The table lists the calculated change in volume per atom and density of states near the Fermi level of 13 point defects in crystals that contain molybdenum. All values were obtained with PBEsol in VASP 6.6.1.

| crystal | crystal structure | defect | change in volume (%) | DOS within 0.4 eV of the Fermi level (states/eV per atom) |
|---|---|---|---|---|
| Nb3Mo3N4 | P4mm | 25% C | 1.1 | 0.4 |
| ZrIr2MoSi2 | Pmn2_1 | Pt-doped, cell of 24 atoms | 0.2 | 0.5 |
| ZrMoCS | P-6m2 | 25% P | -0.4 | 0.5 |
| NbMoN2 | P-3m1 | Mn-doped, cell of 32 atoms | -0.3 | 0.4 |
| La2TiMoN4 | P-6m2 | C-doped, cell of 32 atoms | 0.6 | 0.2 |
| W3MoSi8 | P2/m | 12.5% In | 5.5 | 0.2 |
| ZrTiMoSi6 | P2 | Y-doped, cell of 36 atoms | 1.2 | 0.3 |
| Mo | bcc | W-doped, cell of 32 atoms | 0.1 | 0.6 |
| Co4WMo | F-43m | 25% Mn | 1.7 | 1.3 |
| Mo5Si3 | I4/mcm | 8.33% In | 2.1 | 0.6 |
| MoSiGe | I4mm | Re-doped, cell of 27 atoms | -0.2 | 0.2 |
| WMoN2 | Pmm2 | Sn-doped, cell of 32 atoms | 2.5 | 0.5 |
| Al10WMo | P312 | Hg-doped, cell of 36 atoms | 1.2 | 0.2 |

In this set, the change in volume per atom does not follow the density of states near the Fermi level in any clear way.